This table gives lattice parameter c and volume per atom for 13 crystals of space group Pmc2_1 that contain silicon. The values are not measured. They were calculated with PET-OMat-S, using UPET.

```
crystal,c (Å),volume per atom (Å³)
ScNbSi2,6.85,16.45
Ti2SiGe,6.66,15.56
TiPtSi2,5.86,15.39
Pt2WSi3,5.59,15.06
Pt2MoSi3,5.58,14.99
TiPdSi2,6.75,14.95
PdIrSi2,5.53,14.76
VPdSi2,5.65,14.44
NiPdSiGe,5.55,14.37
CoAuSi2,5.52,14.23
HfCo2WSi2,6.17,13.44
CoCuSiGe,5.37,13.39
VCo4Si,4.89,10.90
```

Of all crystals in the table, ScNbSi2 has the largest lattice parameter c and VCo4Si the smallest. In general, the lattice parameter c is larger where the volume per atom is larger, although there are exceptions. The tendency does not hold for Pt2MoSi3 and HfCo2WSi2. For Pt2MoSi3, the volume per atom is 14.99 Å³ and the lattice parameter c is 5.58 Å. For HfCo2WSi2, they are 13.44 Å³ and 6.17 Å. So Pt2MoSi3 has the larger volume per atom but the smaller lattice parameter c. Although Pt2WSi3 and TiPdSi2 are almost equal in volume per atom (15.06 Å³, 14.95 Å³), they differ clearly in lattice parameter c (5.59 Å, 6.75 Å).